# Computed defect formation energy, outward shift of the neighbours and maximum shift of a host atom of germanium vacancies

The values in the table were obtained from PET-OMat-S calculations in UPET and cover the defect formation energy, outward shift of the neighbours and maximum shift of a host atom of 20 germanium vacancies.

| crystal | crystal structure | defect | defect formation energy (eV) | mean outward shift of neighbours (Å) | max. shift of a host atom (Å) |
|---|---|---|---|---|---|
| Ge2Sn | P3m1 | Ge vacancy (next to 4 Ge), cell of 23 atoms | 1.518 | -0.592 | 2.08 |
| Ge3As4 | P-43m | Ge vacancy, cell of 27 atoms | 0.652 | -0.720 | 0.93 |
| GeSn | P2_1/m | Ge vacancy (next to 4 Sn), cell of 23 atoms | 1.343 | -0.469 | 0.76 |
| Cd2SiGeAs4 | I-4 | Ge vacancy, cell of 31 atoms | 2.534 | -0.585 | 0.65 |
| Ge2SnTe2Se | P3m1 | Ge vacancy (6-fold site), cell of 23 atoms | 0.425 | 0.051 | 0.53 |
| SiGe11 | Cm | Ge vacancy (site 5 of 11), cell of 23 atoms | 2.867 | -0.139 | 0.45 |
| SiGe13 | R3m | Ge vacancy (site 10 of 13), cell of 41 atoms | 2.356 | -0.307 | 0.41 |
| SiGe5 | Imm2 | Ge vacancy (next to 3 Ge and 1 Si), cell of 29 atoms | 2.684 | -0.337 | 0.41 |
| Si3Ge2 | Imm2 | Ge vacancy (next to 4 Ge), cell of 29 atoms | 2.659 | -0.284 | 0.41 |
| HfGe2 | Cmcm | Ge vacancy (6-fold site), cell of 29 atoms | 0.954 | -0.097 | 0.39 |
| Si7Ge2C5 | Cm | Ge vacancy (site 1 of 2), cell of 27 atoms | 0.912 | -0.267 | 0.38 |
| SiGe2 | C2/m | Ge vacancy (next to 3 Ge and 1 Si), +0.5% biaxial strain in the (001) plane, cell of 35 atoms | 2.727 | -0.317 | 0.37 |
| Si2Ge3C | P3m1 | Ge vacancy (next to 3 Ge and 1 Si), cell of 23 atoms | 1.373 | -0.299 | 0.37 |
| K2GeAs2 | Ibam | Ge vacancy, cell of 29 atoms | 2.979 | 0.168 | 0.35 |
| Mg2GeSnO6 | R3 | Ge vacancy, cell of 39 atoms | 10.579 | 0.234 | 0.26 |
| Si5Ge3 | Amm2 | Ge vacancy (site 1 of 2), +4.5% biaxial strain in the (001) plane, cell of 31 atoms | 3.502 | -0.207 | 0.24 |
| Ta2SiGe | Pmm2 | Ge vacancy, cell of 31 atoms | 2.120 | -0.072 | 0.19 |
| HfFeGe | P-62m | Ge vacancy (next to 3 Fe and 6 Hf), cell of 26 atoms | 2.956 | -0.078 | 0.16 |
| FeCu2GeS4 | I-42m | Ge vacancy, cell of 31 atoms | 1.593 | 0.011 | 0.15 |
| SrCaGe | Pnma | Ge vacancy, cell of 23 atoms | 2.640 | 0.047 | 0.13 |

On the whole, the maximum shift of a host atom was smaller where the outward shift of the neighbours was larger, although the tendency was not strict. The tendency did not hold for the Ge vacancy in Ge2SnTe2Se and the Ge vacancy in SiGe2. Although the outward shift of the neighbours of the Ge vacancy in Ge2SnTe2Se was larger (0.051 Å, compared with -0.317 Å), its maximum shift of a host atom came out larger (0.53 Å, compared with 0.37 Å).

The tendency was also broken by the Ge vacancy in SiGe11 and the Ge vacancy in Si2Ge3C. At -0.139 Å, the outward shift of the neighbours of the Ge vacancy in SiGe11 was larger than the -0.299 Å of the Ge vacancy in Si2Ge3C, but the maximum shift of a host atom of the Ge vacancy in SiGe11, at 0.45 Å, was larger than the 0.37 Å found for the Ge vacancy in Si2Ge3C. With an outward shift of the neighbours of -0.592 Å for the Ge vacancy in Ge2Sn and -0.585 Å for the Ge vacancy in Cd2SiGeAs4, the two crystals were close in outward shift of the neighbours, yet their maximum shift of a host atom came out clearly apart, at 2.08 Å and 0.65 Å. The outward shift of the neighbours ranged from -0.720 Å for the Ge vacancy in Ge3As4 to 0.234 Å for the Ge vacancy in Mg2GeSnO6, so these two crystals had the smallest and the largest outward shift of the neighbours in the set.

The defects were neutral, and their energies referred to atoms exchanged with the pure elements.